For 6 crystals that contain gold, the table gives the band gaps obtained from G0W0@PBE calculations in ABINIT 10.8.3. Relaxation of the crystal structures had been done beforehand with r2SCAN. From the formula alone follows the mean atomic mass, which is therefore not a calculated quantity.

```
crystal           band gap (eV)  mean atomic mass (u)
CsAu3Te2 (P-3m1)           2.71                163.17
CsAu3Se2 (P-3m1)           2.58                146.96
Au2S (Pn-3m)               2.57                142.00
RbAuH2S2 (Pm)              2.25                 58.10
NaAuH2S2 (Pm)              2.12                 47.68
LiAuH2S2 (Pm)              1.68                 45.01
```

Without exception, ranking these crystals by mean atomic mass gives the same sequence as ranking them by band gap.